**Calculated minimum direct gaps of crystals of space group P-3m1 that contain oxygen**

For 8 crystals of space group P-3m1 that contain oxygen, the minimum direct gaps were calculated with HSE06 using the unnamed plane-wave code. The results are given below. The crystal structures had been relaxed beforehand with PBEsol. Unlike the other columns, the mean atomic mass follows directly from the formula.

| crystal | minimum direct gap (eV) | mean atomic mass (u) |
|---|---|---|
| SiCO4 | 3.8 | 17.35 |
| Ba3ZrPb2O9 | 2.3 | 70.77 |
| Sc2O3 | 5.7 | 27.58 |
| SiGeO4 | 5.8 | 27.45 |
| WMo2O9 | 1.3 | 43.31 |
| SnSiO4 | 3.6 | 35.13 |
| TiSiO4 | 4.9 | 23.32 |
| BaSr2Ti3O9 | 3.6 | 40.01 |

The minimum direct gap ranges from 1.3 eV for WMo2O9 to 5.8 eV for SiGeO4. Crystals with a larger minimum direct gap tend to have a lower mean atomic mass. The tendency does not hold for Sc2O3 and SiCO4. Although Sc2O3 has the larger minimum direct gap, 5.7 eV compared with 3.8 eV, its mean atomic mass of 27.58 u is higher than the 17.35 u of SiCO4.